# Computed defect formation energy and maximum shift of a host atom for hydrogen interstitials in crystals that contain platinum

Using UPET 0.3.1, the defect formation energy and maximum shift of a host atom of 15 hydrogen interstitials in crystals that contain platinum were calculated with PET-OMat-S. The results are tabulated below.

```
crystal   crystal structure                            defect  defect formation energy (eV)  max. shift of a host atom (Å)
PtSi                   Pnma  H interstitial, cell of 33 atoms                           1.5                          0.232
AlPt                  P2_13  H interstitial, cell of 33 atoms                           1.0                          0.072
Pd3PtGe4                 Pm  H interstitial, cell of 33 atoms                           0.9                          0.197
Al4NiPt3                 R3  H interstitial, cell of 33 atoms                           0.8                          0.153
Hg4Pt                 Im-3m  H interstitial, cell of 26 atoms                           0.7                          0.283
CoPtSi2              Pmn2_1  H interstitial, cell of 33 atoms                           0.6                          0.134
Pt                      fcc  H interstitial, cell of 28 atoms                           0.5                          0.035
MnPt3            Cu3Au type  H interstitial, cell of 33 atoms                           0.4                          0.075
Co2NiPt                Pmmm  H interstitial, cell of 33 atoms                           0.4                          0.047
Sc2MnPt9             P4/mmm  H interstitial, cell of 25 atoms                           0.3                          0.044
HfPtSi                 Pnma  H interstitial, cell of 25 atoms                           0.3                          0.132
Nb3Pt                 Pm-3n  H interstitial, cell of 33 atoms                           0.2                          0.118
Tl2Pt                I4/mcm  H interstitial, cell of 25 atoms                           0.2                          0.360
NaPt3B               P6/mmm  H interstitial, cell of 31 atoms                           0.0                          0.092
Ti2AuPt              P4/mmm  H interstitial, cell of 33 atoms                          -0.1                          0.110
```

No consistent tendency links the maximum shift of a host atom to the defect formation energy among the listed crystals. The defect energies refer to the pure elements as the source and sink of exchanged atoms. The defects are neutral.